The table gives the elastic constant C11 and band gap of 8 crystals that contain iodine, all of which I computed at the WC level using SIESTA 5.4.2.

| crystal | structure | C11 (GPa) | band gap (eV) |
|---|---|---|---|
| Cs2IBr | Heusler | 29.3 | 4.192 |
| KNaHI | P4mm | 27.5 | 3.587 |
| Na3SI | Pm-3m | 47.9 | 2.522 |
| CuI | zinc blende | 62.9 | 1.477 |
| AgI | zinc blende | 40.1 | 1.430 |
| CuAuI2 | P3m1 | 48.6 | 0.508 |
| Zn2AsI | R3m | 82.7 | 0.321 |
| SrCaPI | P4/mmm | 63.3 | 0.000 |

In general, the elastic constant C11 is lower where the band gap is larger, although the trend is not strict. An exception: Cs2IBr has a larger band gap than KNaHI (4.192 eV against 3.587 eV), yet its elastic constant C11 of 29.3 GPa is higher than the 27.5 GPa of KNaHI. Cs2IBr shows the largest band gap in the table, 4.192 eV, while SrCaPI shows the smallest, 0.000 eV.